**A table of defect formation energy, maximum shift of a host atom and density of states near the Fermi level for titanium interstitials**

This table summarizes defect formation energy, maximum shift of a host atom and density of states near the Fermi level of 8 titanium interstitials, as computed at the PBE level with VASP.

| crystal | crystal structure | defect | defect formation energy (eV) | max. shift of a host atom (Å) | DOS within 0.4 eV of the Fermi level (states/eV per atom) |
|---|---|---|---|---|---|
| TiTaSi2 | R-3m | Ti interstitial, cell of 29 atoms | 0.51 | 1.10 | 0.63 |
| TiAs | P6_3/mmc | Ti interstitial, cell of 33 atoms | 1.90 | 0.22 | 0.62 |
| TiTaPb2O6 | P4/mmm | Ti interstitial, cell of 31 atoms | 2.39 | 0.69 | 0.36 |
| ZrTiH2 | Pmmm | Ti interstitial, cell of 33 atoms | 2.50 | 1.09 | 0.64 |
| TiSi | Pnma | Ti interstitial, cell of 33 atoms | 5.22 | 2.23 | 0.53 |
| Ti2SnC | P6_3/mmc | Ti interstitial, cell of 33 atoms | 5.74 | 0.34 | 0.55 |
| Ti2C | Fd-3m | Ti interstitial, cell of 25 atoms | 5.93 | 1.55 | 0.63 |
| TiWN | P31m | Ti interstitial, cell of 28 atoms | 6.60 | 0.59 | 0.53 |

Densities of states near the Fermi level range from 0.36 states/eV per atom for the Ti interstitial in TiTaPb2O6 to 0.64 states/eV per atom for the Ti interstitial in ZrTiH2. In this set, density of states near the Fermi level and defect formation energy appear unrelated. With a density of states near the Fermi level of 0.62 states/eV per atom, the Ti interstitial in TiAs is close to the Ti interstitial in Ti2C (0.63 states/eV per atom). Their defect formation energies, however, are 1.90 eV and 5.93 eV.

All defects are neutral, and their energies refer to atoms exchanged with the pure elements.